Listed here are 14 films that contain tantalum and their surface energy, density of states near the Fermi level and work function, each value calculated by Quantum ESPRESSO with PBE.

\begin{tabular}{lrrrrr}
\hline
crystal & crystal structure & film & surface energy (J/m²) & DOS within 0.2 eV of the Fermi level (states/eV per atom) & work function (eV) \\
\hline
TaWN2(11-20) & P3m1 & 7.7 Å & 1.16 & 0.42 & 3.7 \\
Ta4N5(001) & I4/m & 6.4 Å & 1.40 & 0.34 & 2.8 \\
ZrTa4C5(010) & Immm & 9.0 Å & 1.48 & 0.28 & 3.4 \\
TaCu(10-10) & R-3m & 5.7 Å & 1.87 & 0.91 & 4.4 \\
TiTa(110) & CsCl type & 6.9 Å & 1.96 & 1.67 & 4.7 \\
TaNbSi(11-20) & P3m1 & 8.4 Å & 2.09 & 0.82 & 4.2 \\
TaSi2(0001) & P6\_422 & 4.4 Å & 2.16 & 0.60 & 4.3 \\
Ta3Nb(010) & Cmmm & 7.1 Å & 2.31 & 1.34 & 4.7 \\
TaNbC2(11-20) & P-6m2 & 7.6 Å & 2.41 & 0.40 & 3.8 \\
TiTaSi4(110) & F222 & 6.3 Å & 2.43 & 0.67 & 4.2 \\
TaV4(110) & C2/m & 4.1 Å & 2.58 & 1.99 & 4.2 \\
Ta2Co(101) & I4/mcm & 5.8 Å & 2.82 & 1.28 & 4.2 \\
TaVN2(100) & Imm2 & 7.2 Å & 3.05 & 0.70 & 4.3 \\
Ta2NbC3(001) & Immm & 4.8 Å & 3.48 & 0.72 & 4.2 \\
\hline
\end{tabular}

Of all entries, TaV4(110) has the highest density of states near the Fermi level, 1.99 states/eV per atom, and ZrTa4C5(010) the lowest density of states near the Fermi level, 0.28 states/eV per atom. On the whole, density of states near the Fermi level follows work function: the larger the work function, the higher the density of states near the Fermi level, with exceptions.

TaCu(10-10) and TaV4(110) go against this: TaCu(10-10) has the larger work function (4.4 eV against 4.2 eV) but the lower density of states near the Fermi level (0.91 states/eV per atom against 1.99 states/eV per atom). TaSi2(0001) is another exception: its work function is larger than that of TaNbSi(11-20) (4.3 eV against 4.2 eV), yet its density of states near the Fermi level is lower (0.60 states/eV per atom against 0.82 states/eV per atom). Mean density of states near the Fermi level: 0.47 states/eV per atom for the 3 crystals that contain carbon, 0.98 states/eV per atom for the others.